The table lists the formation energy and volume per atom of 16 crystals of four elements, calculated with PET-MAD-S 1.6 in UPET 0.3.1.

| crystal | structure | formation energy (eV/atom) | volume per atom (Å³) |
|---|---|---|---|
| GaInBiSb | P3m1 | −0.120 | 33.589 |
| HfTl2As2S6 | P-3 | −0.779 | 26.080 |
| Tl2SnAs2S6 | P-3 | −0.421 | 26.067 |
| MgCd2SeS2 | Imm2 | −1.067 | 25.515 |
| MgCd3SeS3 | Pm | −1.014 | 25.483 |
| GaInAsP | Pm | −0.402 | 24.181 |
| InTlPN | R3m | 0.284 | 21.137 |
| BaCaCl2F2 | Imma | −3.559 | 20.867 |
| La2Al3Ga3Pt4 | P6/mmm | −0.994 | 18.532 |
| AlCu2BS4 | I-4 | −0.724 | 16.183 |
| TaNbMoP3 | Amm2 | −0.914 | 15.341 |
| WMoSiGe3 | Cm | −0.062 | 14.583 |
| Lu2Y2N3F3 | Pm | −2.792 | 14.433 |
| TaNbAsN | Cm | −0.808 | 13.972 |
| VWSi3Ge | Cm | −0.245 | 13.340 |
| Sc2AlInN4 | P2/m | −1.377 | 10.887 |

Across these entries, formation energy and volume per atom vary without a clear connection. The 3 crystals that contain gallium have a mean volume per atom of 25.434 Å³, the others one of 18.761 Å³.